## Calculated net spin moment per atom, volume per atom and formation energy for crystals that contain manganese

The table lists the net spin moment per atom, volume per atom and formation energy of 8 crystals that contain manganese, calculated with PBE in VASP 6.6.1. The mean atomic mass is not a calculated result but follows from the formula.

```
crystal	net moment per atom (μB)	mean atomic mass (u)	volume per atom (Å³)	formation energy (eV/atom)
Na6MnAs3P (P6_3mc)	0.094	41	24.40	-0.332
TaMnZnAl9 (P-6m2)	0.146	45	16.43	-0.014
Sr3Mn2P4 (C2/c)	0.001	55	23.64	-0.824
Mn6Co16Ge7 (Fm-3m)	1.208	61	12.60	-0.063
Mn3OsSi3 (Pnma)	1.132	63	13.58	-0.127
NbVMn (Imma)	0.197	66	14.24	-0.177
ZrMnAs (Pnma)	0.679	74	16.08	-0.776
Mg2Mn2AuRu (P6_222)	0.000	76	17.99	0.081
```

Of the crystals listed, Na6MnAs3P has the largest volume per atom, at 24.40 Å³, and Mn6Co16Ge7 the smallest, at 12.60 Å³. Where the volume per atom is larger, the net spin moment per atom is usually smaller. Na6MnAs3P runs against this: its volume per atom is larger than that of Mg2Mn2AuRu (24.40 Å³ against 17.99 Å³), yet its net spin moment per atom is larger (0.094 μB against 0.000 μB). Calculations of this kind do not show whether all of these crystals can be made, and some exist only on paper.